## Memo on density, band gap and volume per atom of crystals that contain sulfur

For 18 crystals that contain sulfur I calculated the density, band gap and volume per atom with optB86b-vdW in VASP 6.6.1. The results are in the table that follows. I derived the mean atomic mass from each formula. It is not an output of the calculations.

| crystal | structure | density (g/cm³) | band gap (eV) | volume per atom (Å³) | mean atomic mass (u) |
|---|---|---|---|---|---|
| K2PdS2 | Immm | 3.5 | 1.040 | 23.802 | 49.7 |
| ScSb2S4I | P4/mmm | 3.6 | 0.000 | 31.475 | 68.0 |
| Cr2FeS4 | spinel | 4.0 | 0.000 | 17.200 | 41.2 |
| Zn2CdS3 | Imm2 | 4.4 | 1.535 | 21.486 | 56.6 |
| InS | R3m | 4.6 | 0.694 | 26.466 | 73.4 |
| Y4Te4SeS | Imm2 | 4.7 | 0.623 | 34.310 | 97.7 |
| FeNi2S4 | spinel | 4.9 | 0.000 | 14.550 | 43.1 |
| MoS2 | P6_3/mmc | 5.0 | 0.875 | 17.850 | 53.4 |
| La4Te3S3 | R3m | 5.2 | 0.881 | 33.037 | 103.5 |
| HfS2 | CdI2 type | 6.1 | 0.945 | 22.012 | 80.9 |
| NbTeS | P-6m2 | 6.2 | 0.000 | 22.478 | 84.2 |
| SnPbSeS | Pmm2 | 6.6 | 0.000 | 27.348 | 109.2 |
| PtSnSe2S2 | Pm | 6.7 | 0.448 | 22.042 | 89.3 |
| MoTeS | R3m | 6.7 | 0.463 | 21.016 | 85.2 |
| InTl3S4 | I422 | 6.9 | 0.000 | 25.683 | 107.0 |
| W3MoS8 | Imm2 | 7.0 | 0.953 | 17.967 | 75.3 |
| Bi2Te2S | R-3m | 7.4 | 0.204 | 31.557 | 141.0 |
| WS2 | P6_3/mmc | 7.6 | 1.000 | 17.986 | 82.7 |

In general, a higher mean atomic mass goes with a higher density in this set, with some exceptions. I find that La4Te3S3 and W3MoS8 break the tendency. La4Te3S3 has the higher mean atomic mass (103.5 u to 75.3 u), while its density, 5.2 g/cm³, is lower than that of W3MoS8, 7.0 g/cm³.

Although the atoms of La4Te3S3 are heavier, it is less dense than W3MoS8 because they take up more room, 33.037 Å³ per atom against 17.967 Å³. The density ranges from 3.5 g/cm³ for K2PdS2 to 7.6 g/cm³ for WS2.

Calculations of this kind cannot tell me whether every crystal here can be made, and some are known only on paper.